## Table: minimum direct gaps of crystals that contain bismuth

The table below lists the minimum direct gaps of 9 crystals that contain bismuth, calculated with WC in FLEUR. Structural relaxation was done beforehand, with PBEsol. Unlike the other columns, the mean atomic mass was not calculated. It is fixed by the formula of each crystal.

| crystal | structure | mean atomic mass (u) | minimum direct gap (eV) |
|---|---|---|---|
| KZr2BiO6 | P4/mmm | 53 | 2.582 |
| GaIn2BiO6 | R3 | 60 | 2.387 |
| KCaZrBiO6 | F-43m | 48 | 1.678 |
| Bi2SO2 | I4/mmm | 96 | 1.592 |
| CuBiO2 | R-3m | 76 | 1.201 |
| Li3Bi | P6_3/mmc | 57 | 0.892 |
| Cs3Bi | Fm-3m | 152 | 0.829 |
| KMgBi | P4/nmm | 91 | 0.482 |
| TlBiS2 | R-3m | 119 | 0.154 |

There is a general tendency for the mean atomic mass to fall as the minimum direct gap rises: a larger minimum direct gap mostly goes with a lower mean atomic mass. Bi2SO2 and Li3Bi go against this tendency. The minimum direct gap is larger for Bi2SO2 (1.592 eV) than for Li3Bi (0.892 eV), whereas the mean atomic mass of Bi2SO2, 96 u, is higher than that of Li3Bi, 57 u. The minimum direct gap ranges from 0.154 eV for TlBiS2 to 2.582 eV for KZr2BiO6. Averaged over the 5 crystals that contain oxygen, the minimum direct gap is 1.888 eV. The remaining crystals average 0.589 eV. Bear in mind that these calculations say nothing about whether every crystal here can be synthesised. Some are known only as computed structures.